We calculated the net spin moment per atom outside the frozen 4f shells and volume per atom of 14 crystals that contain cobalt with PBE, running VASP, and the values are set out in the table below. Unlike the other columns, the mean atomic mass was not calculated but taken from the chemical formula.

\begin{tabular}{lrrrr}
\hline
crystal & structure & net moment per atom, without frozen 4f (μB) & volume per atom (Å³) & mean atomic mass (u) \\
\hline
PrCo9Si4 & I4/mcm & 0.35 & 12.3 & 55.97 \\
ErTmCo12P7 & P-6 & 0.23 & 11.9 & 60.01 \\
NdCrCo3C & P6/mmm & 0.00 & 12.8 & 64.17 \\
Dy3Al3Co9Si2 & P-62m & 0.04 & 14.0 & 67.94 \\
CaTmCo7 & R-3m & 1.08 & 14.3 & 69.06 \\
PrNdCo10 & Pmmm & 1.19 & 14.3 & 72.87 \\
Dy3Al4Co4 & I-43m & 0.00 & 17.6 & 75.56 \\
TbCo3As & P4/nmm & 0.00 & 15.2 & 82.13 \\
Sm3GaCo3 & Cmcm & 0.00 & 19.8 & 99.66 \\
TbCd4Co & P-62m & 0.15 & 21.1 & 111.25 \\
HoInCo & Pnma & 0.00 & 19.9 & 112.89 \\
Ho9Co2P4 & P4/mbm & 0.00 & 21.6 & 115.08 \\
DyTlCo & Pnma & 0.00 & 21.0 & 141.94 \\
NdCoHg4 & P2\_1/m & 0.00 & 22.9 & 167.59 \\
\hline
\end{tabular}

Among the crystals of the table, NdCoHg4 had the largest volume per atom, at 22.9 Å³, and ErTmCo12P7 the smallest, at 11.9 Å³. In most cases, a crystal with a larger volume per atom than another also had a higher mean atomic mass. An exception was found in PrCo9Si4 and ErTmCo12P7. Although the volume per atom was larger for PrCo9Si4 (12.3 Å³) than for ErTmCo12P7 (11.9 Å³), the mean atomic mass of PrCo9Si4 was lower: 55.97 u against 60.01 u.

With PBE, volumes usually came out slightly larger than measured ones, which made the densities slightly too low.